The formation energy and lattice parameter a reported here for 12 crystals of space group P6_3/mmc that contain carbon are calculated values. They were obtained with Quantum ESPRESSO, using PBE.

```
crystal   formation energy (eV/atom)   a (Å)
V4AlC3                        -0.577  2.9171
LiAlC                          0.030  3.3883
Ti3SiC2                       -0.889  3.0730
V4InC3                        -0.486  2.9611
NbC                           -0.467  3.7120
Nb2GaC                        -0.593  3.1475
ScCrC2                        -0.418  3.2487
Ti2Al3C4                      -0.440  3.2542
GaMo2C                        -0.167  3.0625
LiBC                          -0.430  2.7464
Ti4AlC3                       -0.844  3.0818
TiC                           -0.657  3.6145
```

- The formation energy is highest for LiAlC (0.030 eV/atom) and lowest for Ti3SiC2 (-0.889 eV/atom).
- No clear relation between the lattice parameter a and the formation energy is apparent in this table.
- GaMo2C and Ti4AlC3 have nearly the same lattice parameter a (3.0625 Å and 3.0818 Å), but their formation energies differ clearly (-0.167 eV/atom and -0.844 eV/atom).